## Density and mean nearest-neighbour distance of crystals that contain nitrogen

Density and mean nearest-neighbour distance of 10 crystals that contain nitrogen, from PBE+SOC calculations in SIESTA 5.4.2. Mean atomic mass follows from the formula, not from the calculations.

| crystal | density (g/cm³) | mean nearest-neighbour distance (Å) | mean atomic mass (u) |
|---|---|---|---|
| HfN (rock salt) | 13.6 | 2.2725 | 96.2 |
| In2PN (P3m1) | 5.3 | 2.3139 | 68.7 |
| InN (wurtzite) | 6.5 | 2.2012 | 64.4 |
| InN (NiAs type) | 7.8 | 2.3979 | 64.4 |
| InN (zinc blende) | 6.5 | 2.2035 | 64.4 |
| GaIn3N4 (P3m1) | 6.4 | 2.1121 | 58.8 |
| ZrN (rock salt) | 7.2 | 2.3025 | 52.6 |
| Ga2PN (P3m1) | 4.7 | 2.1031 | 46.1 |
| ScN (rock salt) | 4.2 | 2.2586 | 29.5 |
| Al2PN (P3m1) | 2.7 | 2.0462 | 24.7 |

The highest density belongs to HfN at 13.6 g/cm³, the lowest density to Al2PN at 2.7 g/cm³. Crystals with a higher density mostly have a higher mean atomic mass. For ZrN the density is higher than for In2PN (7.2 g/cm³, 5.3 g/cm³), but the mean atomic mass is lower (52.6 u, 68.7 u). More room per atom (21.4 Å³ for In2PN, 12.2 Å³ for ZrN) makes In2PN the less dense crystal, even with heavier atoms. With one element replaced down its group (Al2PN 2.7 g/cm³, Ga2PN 4.7 g/cm³, In2PN 5.3 g/cm³), density goes up at each step.